For 11 crystals of space group P-62m that contain nitrogen, the table gives the minimum optical phonon frequency, mean nearest-neighbour distance and density as calculated with MACE-MPA-0 using MACE 0.3.16.

```
crystal    min. optical phonon at Γ (cm⁻¹)  mean nearest-neighbour distance (Å)  density (g/cm³)
Ba2H3S6N                             −64.5                               1.7966              2.9
Ba2H3Se6N                           −130.4                               1.9394              4.2
TaNb5N6                              163.7                               2.2251              9.2
TaMo2N3                              146.8                               2.1971             11.1
Ta2VN3                                69.8                               1.9852             11.7
Ta2CrN3                             −134.0                               2.0240             11.7
Ta2MoN3                               41.5                               2.0399             12.6
Ta2RuN3                              −42.9                               2.0831             12.6
Ta5NbN6                              −44.7                               2.0678             13.4
Ta2WN3                                54.4                               2.0373             14.8
TaW2N3                               115.5                               2.1827             16.1
```

TaNb5N6 has the highest minimum optical phonon frequency in the table (163.7 cm⁻¹). The lowest belongs to Ta2CrN3 (−134.0 cm⁻¹). Where the minimum optical phonon frequency is higher, the mean nearest-neighbour distance is usually larger as well. One exception is Ta2VN3. It has a higher minimum optical phonon frequency than Ta5NbN6, 69.8 cm⁻¹ against −44.7 cm⁻¹, but a smaller mean nearest-neighbour distance, 1.9852 Å against 2.0678 Å. The tendency also fails for Ba2H3S6N compared with Ta2CrN3. Although Ba2H3S6N has a higher minimum optical phonon frequency, −64.5 cm⁻¹ against −134.0 cm⁻¹, its mean nearest-neighbour distance is smaller: 1.7966 Å against 2.0240 Å. With one element replaced by the next in its group, the minimum optical phonon frequency grows each time: Ta2CrN3 −134.0 cm⁻¹, Ta2MoN3 41.5 cm⁻¹, Ta2WN3 54.4 cm⁻¹. In the table of phonon frequencies, a negative value denotes an imaginary frequency. Such a mode shows that the structure is not stable in this form.